Each row gives the calculated linear thermal expansion coefficient at 300 K, density and band gap of one of 9 crystals of space group Pm-3m that contain hydrogen (PBEsol, VASP 6.6.1).

```
crystal,linear thermal expansion at 300 K (×10⁻⁶/K),density (g/cm³),band gap (eV)
Na4HF3,33.0,2.46,5.2
K4HF3,35.6,2.32,4.1
K4HCl3,44.9,1.87,3.7
K4H3Cl,39.0,1.58,3.2
Cs4HF3,38.4,4.53,2.6
Lu3TiH8,5.7,8.65,0.0
LuTi3H8,5.4,5.87,0.0
Ti3NbH8,4.6,4.73,0.0
TiNb3H8,4.4,6.18,0.0
```

The largest linear thermal expansion coefficient at 300 K belongs to K4HCl3 (44.9 ×10⁻⁶/K), the smallest to TiNb3H8 (4.4 ×10⁻⁶/K). Crystals with a higher density mostly have a smaller linear thermal expansion coefficient at 300 K. The trend fails for Lu3TiH8 against Ti3NbH8. With the higher density (8.65 g/cm³ against 4.73 g/cm³), Lu3TiH8 has the larger linear thermal expansion coefficient at 300 K (5.7 ×10⁻⁶/K against 4.6 ×10⁻⁶/K). The 4 crystals that contain titanium average 5.0 ×10⁻⁶/K in linear thermal expansion coefficient at 300 K, the others 38.2 ×10⁻⁶/K.